## Crystals with the rock-salt structure: calculated lattice parameter a and density

The table below lists the lattice parameter a and density of 10 crystals with the rock-salt structure, which I calculated with revPBE in the unnamed plane-wave code. Unlike the other columns, the mean atomic mass came from the formula alone.

| crystal | a (Å) | density (g/cm³) | mean atomic mass (u) |
|---|---|---|---|
| ScAs | 5.52 | 4.73 | 59.9 |
| LaTe | 6.53 | 6.35 | 133.3 |
| InTe | 6.35 | 6.28 | 121.2 |
| GeSe | 5.71 | 5.42 | 75.8 |
| MnO | 4.50 | 5.16 | 35.5 |
| PbSe | 6.27 | 7.70 | 143.1 |
| LaSe | 6.15 | 6.24 | 108.9 |
| TiH | 4.22 | 4.33 | 24.4 |
| HfN | 4.57 | 13.42 | 96.2 |
| NbC | 4.50 | 7.66 | 52.5 |

Crystals with a higher mean atomic mass mostly had a larger lattice parameter a as well. One exception was PbSe: its mean atomic mass was higher than that of LaTe (143.1 u against 133.3 u), yet its lattice parameter a was smaller (6.27 Å against 6.53 Å).

The lattice parameter a ranged from 4.22 Å for TiH up to 6.53 Å for LaTe. The 3 crystals that contain selenium had a mean lattice parameter a of 6.04 Å, against 5.17 Å for the rest.